For 15 crystals that contain aluminium, the band gaps were calculated with HSE06@PBE using GPAW 26.7.0. The results are given in the table below. All crystal structures had been relaxed with PBEsol before these calculations. The mean atomic mass was not calculated but followed directly from the formula of each crystal.

```
crystal       structure  mean atomic mass (u)  band gap (eV)
YAl2Ga2InSb6         Cm                 93.97           0.86
HgAl2Se4            I-4                 81.49           2.41
AlGa2In2As5          P1                 77.07           1.11
Al2In3As4P           Cm                 72.91           1.32
Al2Ga5InAs8          Pm                 69.80           1.31
AlGa5As6             R3                 68.76           1.35
Al2In2As3P         Fmm2                 67.42           1.63
AlIn3AsP3          Aem2                 67.41           1.62
AlGa3SbAsP2          Pm                 61.85           1.09
LiAlBr4            Cmmm                 58.92           3.67
Al4GaP5              Cm                 33.25           2.29
Al2GaBP4             Cm                 32.30           1.44
Al3InN4          I4/mmm                 31.47           3.51
Al2Ga2GeO8         C2/m                 30.31           4.86
Al5BN6               R3                 19.15           5.78
```

Among these crystals, the band gap reached its maximum of 5.78 eV for Al5BN6 and its minimum of 0.86 eV for YAl2Ga2InSb6. Crystals with a higher mean atomic mass generally had a smaller band gap, although the trend was not strict. The trend was broken by HgAl2Se4 and AlGa3SbAsP2: although the mean atomic mass was higher for HgAl2Se4 (81.49 u) than for AlGa3SbAsP2 (61.85 u), the band gap of HgAl2Se4 was larger, at 2.41 eV against 1.09 eV. Averaged over the 7 crystals that contain arsenic, the band gap was 1.35 eV, whereas the average over the rest was 3.10 eV.